# Table of volume per atom and density for elemental crystals

Calculated volume per atom and density are given below for 11 elemental crystals. All values were obtained with PBE using VASP 6.6.1.

```
crystal  structure  volume per atom (Å³)  density (g/cm³)
Be           Pm-3m                 10.28             1.46
P           P6_122                 24.34             2.11
P            P-6c2                 21.03             2.45
Ge            P6mm                 28.13             4.29
Se            Cmcm                 29.19             4.49
Ni            Ia-3                 14.08             6.92
Sn          P4/nmm                 27.60             7.14
Bi            Cmce                 36.38             9.54
Ru            Ia-3                 17.54             9.57
Rh            Cmmm                 16.49            10.36
Pt            Cmcm                 16.28            19.90
```

Knowing the density of a crystal in this set gives little indication of its volume per atom. Density is the mean atomic mass divided by the volume per atom. With the mass in u and the volume in Å³, multiplying by 1.6605 gives the density in g/cm³. Although the density is nearly equal for Bi and Ru (9.54 g/cm³ against 9.57 g/cm³), their volume per atom differs markedly: 36.38 Å³ against 17.54 Å³. Volumes from PBE tend to be a little larger than measured ones, which makes the densities slightly low.